## Computed ionisation energy and minimum direct gap for a set of films that contain oxygen

For each of the 8 films that contain oxygen below, the ionisation energy and minimum direct gap were calculated with HSE06, using VASP 6.6.1. Before these calculations, the structures had been relaxed using PBEsol.

| crystal | crystal structure | film | ionisation energy (eV) | minimum direct gap (eV) |
|---|---|---|---|---|
| Ga2InCuO4(11-20) | P-6m2 | 4.5 Å | 5.0 | 1.3 |
| Cu2O(111) | Pn-3m | 9.8 Å | 5.7 | 1.9 |
| SrCeO3(11-20) | P3m1 | 3.8 Å | 5.3 | 3.9 |
| MgO(10-10) | wurtzite | 14.3 Å | 6.5 | 4.5 |
| Si2N2O(010) | Cmc2_1 | 8.3 Å | 7.5 | 4.6 |
| TeO2(001) | P4_32_12 | 7.4 Å | 7.0 | 4.6 |
| HfTiO4(010) | Pc | 4.7 Å | 8.9 | 5.5 |
| Sc2O3(0001) | P-3m1 | 11.1 Å | 8.0 | 5.7 |

The ionisation energy ranges from 5.0 eV for Ga2InCuO4(11-20) to 8.9 eV for HfTiO4(010). The minimum direct gap and the ionisation energy tend to go up and down together across the table. Cu2O(111) does not follow this pattern: its ionisation energy is higher than that of SrCeO3(11-20) (5.7 eV against 5.3 eV), yet its minimum direct gap is smaller (1.9 eV against 3.9 eV).